This section looks at 9 crystals of three elements. For each of them, the elastic constant C33, maximum zone-centre phonon frequency without LO shift and elastic constant C11 were calculated with MACE-MPA-0, using MACE 0.3.16.

| crystal | C33 (GPa) | max. phonon at Γ, no LO shift (cm⁻¹) | C11 (GPa) |
|---|---|---|---|
| YAlO3 (R3m) | 175.93 | 740.4 | 344 |
| TaNbC2 (P-3m1) | 622.77 | 585.3 | 490 |
| TaCrN (P4/nmm) | 339.40 | 407.4 | 502 |
| CdCo6Ge6 (P6/mmm) | 351.65 | 311.4 | 250 |
| Al2Cu3Rh3 (R-3m) | 244.96 | 265.8 | 242 |
| GdAg3Si2 (P6/mmm) | 140.27 | 259.8 | 118 |
| Fe4Co3Pt (P4/mmm) | 245.12 | 257.6 | 274 |
| Hg2PbS3 (P-3m1) | 90.45 | 220.5 | 78 |
| Zr2ZnPt (P4mm) | 142.54 | 188.5 | 165 |

Among these crystals, the maximum zone-centre phonon frequency without LO shift is highest for YAlO3 (740.4 cm⁻¹) and lowest for Zr2ZnPt (188.5 cm⁻¹). On the whole, the maximum zone-centre phonon frequency without LO shift tends to be higher where the elastic constant C11 is higher. TaCrN departs from this tendency: its elastic constant C11 is higher than that of YAlO3 (502 GPa against 344 GPa), yet its maximum zone-centre phonon frequency without LO shift is lower (407.4 cm⁻¹ against 740.4 cm⁻¹). Another case that does not fit is the comparison of Fe4Co3Pt with Al2Cu3Rh3. Here Fe4Co3Pt reaches a higher elastic constant C11 of 274 GPa, compared with 242 GPa for Al2Cu3Rh3, and yet its maximum zone-centre phonon frequency without LO shift of 257.6 cm⁻¹ is lower than the 265.8 cm⁻¹ of Al2Cu3Rh3.